## A table of lattice parameter b, band gap and formation energy for crystals of space group C222 that contain oxygen

The table below collects the lattice parameter b, band gap and formation energy for 16 crystals of space group C222 that contain oxygen, computed with PBE in CP2K. Keep in mind that the mean atomic mass is not an output of the calculations, because the formula fixes it.

\begin{tabular}{lrrrr}
\hline
crystal & b (Å) & band gap (eV) & formation energy (eV/atom) & mean atomic mass (u) \\
\hline
WGe2O6 & 11.906 & 0.0 & -1.4831 & 47 \\
Zr2HfSnO8 & 10.847 & 3.7 & -2.9294 & 51 \\
Zr3HfO8 & 10.779 & 4.0 & -3.4507 & 48 \\
Zr2HfGeO8 & 10.556 & 3.4 & -2.9214 & 47 \\
Zr2HfTiO8 & 10.551 & 2.9 & -3.3439 & 45 \\
ZrHf2TiO8 & 10.457 & 3.0 & -3.4021 & 52 \\
ZrHf2TaO8 & 10.397 & 0.0 & -3.2716 & 63 \\
Ti2SnO6 & 10.336 & 3.5 & -2.3930 & 34 \\
ZrGe2O6 & 10.319 & 3.9 & -2.0399 & 37 \\
Zr2HfSiO8 & 10.286 & 3.3 & -3.1356 & 43 \\
Ti2NbO6 & 10.239 & 0.0 & -2.7583 & 32 \\
ZrTi3O8 & 10.062 & 2.2 & -3.1095 & 30 \\
HfTi2NbO8 & 10.041 & 0.0 & -3.0197 & 41 \\
TiGe2O6 & 9.808 & 3.8 & -1.9653 & 32 \\
ZrNb3O8 & 9.236 & 0.0 & -2.6132 & 41 \\
Nb3VO8 & 8.807 & 0.0 & -2.4119 & 38 \\
\hline
\end{tabular}

There's a trend here: go to a larger lattice parameter b and the mean atomic mass tends to be higher too. Take WGe2O6 and ZrHf2TaO8, though. The lattice parameter b of WGe2O6 is larger, 11.906 Å to 10.397 Å, but its mean atomic mass, at 47 u, is lower than the 63 u of ZrHf2TaO8. Look at this series, where one element moves down its group and nothing else changes: Zr2HfSiO8 10.286 Å, Zr2HfGeO8 10.556 Å, Zr2HfSnO8 10.847 Å. The lattice parameter b goes up every time. In lattice parameter b, ZrHf2TaO8 and Ti2SnO6 are almost level, 10.397 Å against 10.336 Å. In mean atomic mass they are clearly apart, 63 u against 34 u.